### Maximum atomic spin moment and gap between filled and empty levels computed for a set of point defects in crystals that contain oxygen

For this entry we calculated the maximum atomic spin moment and gap between filled and empty levels of 9 point defects in crystals that contain oxygen, using r2SCAN0 as implemented in the unnamed plane-wave code. The atomic positions and cell shapes used here were obtained earlier with r2SCAN.

```
crystal    crystal structure                        defect  max. spin moment of an atom (μB)  gap between filled and empty levels (eV)
BiFeO3                   R3c    Zr-doped, cell of 40 atoms                             4.174                                     1.833
TaNbAl2O8               Pnc2  Ta vacancy, cell of 47 atoms                             1.124                                     3.808
In2O3                   Pbcn     N-doped, cell of 40 atoms                             0.713                                     3.117
NaLiNb2O6                 R3     N-doped, cell of 40 atoms                             0.655                                     3.157
AlGa3O6                   R3  Al vacancy, cell of 39 atoms                             0.653                                     2.353
MgZnGe2O6                 R3     N-doped, cell of 40 atoms                             0.637                                     4.407
K6Si2O7               P2_1/c     N-doped, cell of 30 atoms                             0.541                                     3.839
CaWO4                 I4_1/a    Sc-doped, cell of 48 atoms                             0.213                                     0.000
ScGaCu2O4              P-3m1    Hg-doped, cell of 32 atoms                             0.127                                     0.000
```

In this table, the maximum atomic spin moment and the gap between filled and empty levels show no clear relation to each other. The largest maximum atomic spin moment belongs to Zr-doped BiFeO3, with 4.174 μB, and the smallest maximum atomic spin moment to Hg-doped ScGaCu2O4, with 0.127 μB.